### Elastic constant C13 and bulk modulus of crystals of two elements

The table below lists the elastic constant C13 and bulk modulus of 9 crystals of two elements, all calculated with vdW-DF-C09 in SIESTA.

```
crystal          C13 (GPa)  bulk modulus (GPa)
HfO2 (I4_1/amd)        144               191.2
La2O3 (P-3m1)           92               129.8
Ge3C (P3m1)             43                85.5
AlP (wurtzite)          42                82.6
InP (wurtzite)          36                64.2
GaP (wurtzite)          32                78.8
BP (wurtzite)           30               165.0
HgCl2 (R-3m)            19                29.1
MoS2 (P6_3/mmc)         15                65.8
```

Bulk modulus and elastic constant C13 broadly go together here: a higher bulk modulus usually comes with a higher elastic constant C13. BP goes against this: its bulk modulus is higher than that of AlP (165.0 GPa against 82.6 GPa), yet its elastic constant C13 is lower (30 GPa against 42 GPa). Replacing one element by its heavier neighbour in the same group does not shift the elastic constant C13 consistently one way, as BP 30 GPa, AlP 42 GPa, GaP 32 GPa, InP 36 GPa shows.